Elastic constant C12, elastic constant C33, elastic constant C44 and formation energy across crystals that contain rhodium

The table we put together listed the elastic constant C12, elastic constant C33, elastic constant C44 and formation energy of 11 crystals that contain rhodium, all calculated with MACE-MPA-0 in MACE 0.3.16.

| crystal | C12 (GPa) | C33 (GPa) | C44 (GPa) | formation energy (eV/atom) |
|---|---|---|---|---|
| Rh2O3 (R-3c) | 181.56 | 241 | 102.3 | -0.81 |
| Al2Rh (P4/mmm) | 60.92 | 330 | 58.6 | -0.71 |
| Co3RhSi4 (R3) | 152.20 | 430 | 118.0 | -0.65 |
| Li2ScTaRh4 (R-3m) | 109.78 | 225 | 49.4 | -0.61 |
| Al2CuRh2 (P3m1) | 125.70 | 258 | 21.3 | -0.52 |
| Ti5Al6Rh (P4/mmm) | 51.60 | 168 | 115.6 | -0.51 |
| TiAlRh (P3m1) | 56.45 | 228 | 31.4 | -0.49 |
| GaRh5P (P4/mmm) | 189.76 | 322 | 75.8 | -0.41 |
| Al4Rh (R-3m) | 64.41 | 163 | 35.4 | -0.34 |
| Li4HgRh2Pb (R3m) | 50.37 | 122 | 15.9 | -0.27 |
| Ag3Rh3Sb2 (P4mm) | 96.46 | 123 | 32.6 | -0.09 |

Looking down the formation energy column, Ag3Rh3Sb2 came out on top with -0.09 eV/atom, while Rh2O3 was at the other end with -0.81 eV/atom. There was a rough trend the other way round: a higher formation energy tended to come with a lower elastic constant C33. One exception was GaRh5P against Li2ScTaRh4. GaRh5P had the higher formation energy (-0.41 eV/atom against -0.61 eV/atom), yet its elastic constant C33 was higher, 322 GPa against 225 GPa.